Calculated electron affinity and minimum direct gap of films that contain magnesium

The table lists electron affinity and minimum direct gap for 10 films that contain magnesium, calculated with r2SCAN in VASP. Structures used here come from an earlier relaxation with PBEsol.

```json
[
  {"crystal": "MgBeO2(11-20)", "crystal structure": "P3m1", "film": "13.5 Å", "electron affinity (eV)": 1.387, "minimum direct gap (eV)": 4.076},
  {"crystal": "MgSnS2(001)", "crystal structure": "–", "film": "10 Å, Sn at the surface", "electron affinity (eV)": 3.578, "minimum direct gap (eV)": 0.936},
  {"crystal": "Mg2Sn(110)", "crystal structure": "antifluorite", "film": "11.9 Å", "electron affinity (eV)": 3.737, "minimum direct gap (eV)": 0.415},
  {"crystal": "MgHgTeSe(11-20)", "crystal structure": "R3m", "film": "6.7 Å", "electron affinity (eV)": 3.863, "minimum direct gap (eV)": 1.722},
  {"crystal": "LiMgSb(110)", "crystal structure": "half-Heusler", "film": "6.7 Å", "electron affinity (eV)": 2.610, "minimum direct gap (eV)": 0.552},
  {"crystal": "MgTe(11-20)", "crystal structure": "wurtzite", "film": "11.4 Å", "electron affinity (eV)": 2.857, "minimum direct gap (eV)": 3.321},
  {"crystal": "KMg3In2Bi3(100)", "crystal structure": "–", "film": "7 Å, In at the surface", "electron affinity (eV)": 4.315, "minimum direct gap (eV)": 0.326},
  {"crystal": "Mg3TeSeS(11-20)", "crystal structure": "P3m1", "film": "10.6 Å", "electron affinity (eV)": 3.071, "minimum direct gap (eV)": 2.753},
  {"crystal": "Mg2ZnO3(001)", "crystal structure": "I4/mmm", "film": "12.7 Å", "electron affinity (eV)": 1.862, "minimum direct gap (eV)": 3.849},
  {"crystal": "MgZnSeS(11-20)", "crystal structure": "R3m", "film": "4.0 Å", "electron affinity (eV)": 3.091, "minimum direct gap (eV)": 3.246}
]
```

The electron affinity ranges from 1.387 eV for MgBeO2(11-20) to 4.315 eV for KMg3In2Bi3(100). Electron affinity and minimum direct gap tend to move in opposite directions here. Crystals with a larger electron affinity mostly show a smaller minimum direct gap. The tendency does not hold for MgZnSeS(11-20) compared with LiMgSb(110). With electron affinity values of 3.091 eV and 2.610 eV, their minimum direct gaps are 3.246 eV and 0.552 eV, so the minimum direct gap of MgZnSeS(11-20) is larger.